This entry covers 6 crystals that contain potassium. Their Grüneisen parameter and linear thermal expansion coefficient at 300 K come from PET-OMAD-S calculations run in UPET 0.3.1.

| crystal | structure | Grüneisen parameter at 300 K | linear thermal expansion at 300 K (×10⁻⁶/K) |
|---|---|---|---|
| KHF2 | I4/mcm | 1.665 | 43.9 |
| K2S | antifluorite | 1.568 | 32.2 |
| KTcO4 | I4_1/a | 1.514 | 43.1 |
| K4Li4Se3S | I4mm | 1.280 | 28.0 |
| RbKTe | half-Heusler | 1.224 | 28.6 |
| K4Mg4Sb3P | I4mm | 1.199 | 23.9 |

Of all the crystals listed, KHF2 comes out with the largest linear thermal expansion coefficient at 300 K (43.9 ×10⁻⁶/K), while K4Mg4Sb3P has the smallest (23.9 ×10⁻⁶/K). A larger Grüneisen parameter tends to come with a larger linear thermal expansion coefficient at 300 K in this table. K2S and KTcO4 go against this: K2S has a Grüneisen parameter of 1.568 and KTcO4 one of 1.514, but the linear thermal expansion coefficient at 300 K is 32.2 ×10⁻⁶/K for K2S and 43.1 ×10⁻⁶/K for KTcO4, so that of K2S is smaller.